We calculated the minimum direct gaps of 15 crystals of space group R3m that contain phosphorus. The method was PBEsol, and the runs were done in CP2K 2026.2. One column is different. The mean atomic mass comes from the formula, not from the calculations.

| crystal | minimum direct gap (eV) | mean atomic mass (u) |
|---|---|---|
| B2PN | 1.38 | 16.7 |
| AlBPN | 1.65 | 20.7 |
| AlPN2 | 1.53 | 21.5 |
| Al3B2P5 | 1.23 | 25.7 |
| Al3Ga2P5 | 1.82 | 37.5 |
| Al2AsP | 2.01 | 40.0 |
| Al2GaInP4 | 1.20 | 45.3 |
| AlGa4P5 | 1.70 | 46.1 |
| AlGa2InP4 | 1.12 | 50.6 |
| Al2GaIn2P5 | 1.03 | 50.8 |
| Ga4InP5 | 0.94 | 54.9 |
| AlGa4As2P3 | 0.90 | 54.9 |
| AlIn4P5 | 0.79 | 64.1 |
| SrSnPCl | 1.21 | 68.2 |
| AlIn4As2P3 | 0.21 | 72.9 |

In the table, Al2AsP has the largest minimum direct gap. That value is 2.01 eV. At the other end sits AlIn4As2P3, with 0.21 eV. Now compare the minimum direct gap with the mean atomic mass. Crystals whose minimum direct gap is larger mostly have a lower mean atomic mass. This is a tendency, not a strict rule. Al2AsP and B2PN break the pattern. The minimum direct gap of Al2AsP is larger: 2.01 eV against 1.38 eV. But its mean atomic mass is higher: 40.0 u against 16.7 u. Compare Al3B2P5 and SrSnPCl. Their minimum direct gap is nearly the same, 1.23 eV and 1.21 eV. Their mean atomic mass is clearly different, 25.7 u and 68.2 u.